**Maximum gap near the Fermi level and substitution energy calculated for rhenium-doped crystals**

PBE+D3(BJ) calculations with GPAW were performed for 7 rhenium-doped crystals, and the resulting maximum gap near the Fermi level and substitution energy are given in the table.

<table>
<tr><th>crystal</th><th>crystal structure</th><th>defect</th><th>max. gap near the Fermi level (eV)</th><th>substitution energy (eV)</th></tr>
<tr><td>WMoSe4</td><td>P-6m2</td><td>Re-doped, cell of 24 atoms</td><td>0.63</td><td>1.74</td></tr>
<tr><td>MoS2</td><td>P6_3/mmc</td><td>Re-doped, cell of 24 atoms</td><td>0.60</td><td>1.81</td></tr>
<tr><td>WMoS4</td><td>Pmma</td><td>Re-doped, cell of 24 atoms</td><td>0.49</td><td>1.87</td></tr>
<tr><td>W3MoS8</td><td>Imm2</td><td>Re-doped, cell of 24 atoms</td><td>0.47</td><td>1.69</td></tr>
<tr><td>WMoSe2S2</td><td>P3m1</td><td>Re-doped, cell of 24 atoms</td><td>0.42</td><td>1.76</td></tr>
<tr><td>Mo2SeS3</td><td>P-6m2</td><td>Re-doped, cell of 36 atoms</td><td>0.23</td><td>1.63</td></tr>
<tr><td>Mo4Te3Se2S3</td><td>P3m1</td><td>Re-doped, cell of 36 atoms</td><td>0.20</td><td>1.23</td></tr>
</table>

A higher substitution energy is generally accompanied by a larger maximum gap near the Fermi level, although the trend is not strict. This tendency is not followed by Re-doped WMoS4 and Re-doped WMoSe4. Although the substitution energy of Re-doped WMoS4 is higher (1.87 eV against 1.74 eV), its maximum gap near the Fermi level of 0.49 eV is smaller than the 0.63 eV of Re-doped WMoSe4. Re-doped WMoSe4 and Re-doped WMoSe2S2 have nearly the same substitution energy (1.74 eV and 1.76 eV) but clearly different maximum gaps near the Fermi level (0.63 eV and 0.42 eV). The defects are treated as neutral, and their energies refer to atoms exchanged with the pure elements.